Below we give the band gaps for 9 crystals that contain germanium, as calculated with PBEsol+D3(BJ) in GPAW. Before computing these values, we optimize the structures with r2SCAN. We derive the mean atomic mass from each formula, independently of the calculations.

| crystal | structure | mean atomic mass (u) | band gap (eV) |
|---|---|---|---|
| CdCu2GeTe4 | I-42m | 103 | 0.000 |
| CdCu2GeSe4 | I-42m | 79 | 0.000 |
| ZnGeAs2 | I-42d | 72 | 0.146 |
| Li2AuGe | F-43m | 71 | 0.000 |
| Sr4Al3GaGe4 | P-6m2 | 66 | 0.000 |
| Ga2In2GeO8 | C2/m | 44 | 1.546 |
| SiGe3O8 | Cmmm | 31 | 2.116 |
| SiGeO4 | P2_1/c | 27 | 3.098 |
| Li8GeSnO8 | Amm2 | 21 | 3.250 |

We split the table into the 4 crystals that contain oxygen and the others. Their mean band gap is 2.502 eV and 0.029 eV, respectively. The mean atomic mass and the band gap run in opposite directions: where the mean atomic mass is higher, the band gap is usually smaller. ZnGeAs2 and Sr4Al3GaGe4 illustrate a departure: the mean atomic mass is 72 u for ZnGeAs2 and 66 u for Sr4Al3GaGe4, but the band gap of ZnGeAs2 (0.146 eV) is larger than that of Sr4Al3GaGe4 (0.000 eV).

Measured band gaps are usually larger than those that PBEsol+D3(BJ) gives.